## Results for crystals that contain carbon: density and volume per atom

Calculations with PET-MAD-S 1.6 in UPET 0.3.1 were made for 9 crystals that contain carbon, and the density and volume per atom obtained from them are listed below. Whether every one of these crystals could be made was not settled by such calculations. Some were known only on paper.

| crystal | density (g/cm³) | volume per atom (Å³) |
|---|---|---|
| Ta2WCN2 (Pm) | 14.253 | 11.374 |
| TaWSiC (R3m) | 12.603 | 13.336 |
| Ta2NbC3 (P-6m2) | 10.414 | 13.045 |
| Cr3C2N (P-62m) | 6.610 | 8.124 |
| In2TeC (R3m) | 6.173 | 24.832 |
| GeSn3C2 (Imm2) | 5.822 | 21.523 |
| Y6AlGaC2 (Fm-3m) | 4.717 | 23.028 |
| Cs2PdC2 (P-3m1) | 4.482 | 29.363 |
| Si2GeC (Cm) | 3.878 | 15.074 |

Of all the crystals listed, Cs2PdC2 had the largest volume per atom and Cr3C2N the smallest. Crystals with a higher density tended to have a smaller volume per atom. An exception was found in In2TeC and Si2GeC. Although the density was higher for In2TeC (6.173 g/cm³) than for Si2GeC (3.878 g/cm³), the volume per atom of In2TeC was larger: 24.832 Å³ against 15.074 Å³. Although the atoms of In2TeC took up more room than those of Si2GeC, In2TeC had the higher density. This was because its atoms were heavier on average, 92.31 u compared with 35.20 u, and density is mean atomic mass over volume per atom. Averaged over the 3 crystals that contain tantalum, the volume per atom came to 12.585 Å³, against 20.324 Å³ for the remaining crystals.